## Crystals of space group P3m1 compared by density, c-axis lattice thermal conductivity at 300 K, maximum zone-centre phonon frequency without LO shift and minimum optical phonon frequency

For 6 crystals of space group P3m1, density, c-axis lattice thermal conductivity at 300 K, maximum zone-centre phonon frequency without LO shift and minimum optical phonon frequency were calculated with PET-OMat-S, using UPET. The results are collected below.

\begin{tabular}{lrrrr}
\hline
crystal & density (g/cm³) & c-axis lattice thermal conductivity at 300 K (W/(m K)) & max. phonon at Γ, no LO shift (cm⁻¹) & min. optical phonon at Γ (cm⁻¹) \\
\hline
Cd3HgTe2Se2 & 5.948 & 1 & 174.46 & 21.21 \\
Ga2InSbAs2 & 5.216 & 3 & 233.45 & 39.56 \\
Al3GaIn2Sb6 & 4.766 & 6 & 306.26 & 24.18 \\
Al3SbP2 & 3.096 & 13 & 416.95 & 57.95 \\
Al2SbP & 3.398 & 19 & 394.78 & 67.53 \\
Al3GaIn2N6 & 5.122 & 29 & 781.72 & 59.73 \\
\hline
\end{tabular}

For most crystals, the higher the minimum optical phonon frequency, the higher the c-axis lattice thermal conductivity at 300 K. Compare Ga2InSbAs2 and Al3GaIn2Sb6. With 39.56 cm⁻¹, the minimum optical phonon frequency of Ga2InSbAs2 is higher than the 24.18 cm⁻¹ of Al3GaIn2Sb6, yet its c-axis lattice thermal conductivity at 300 K, 3 W/(m K), is lower than 6 W/(m K).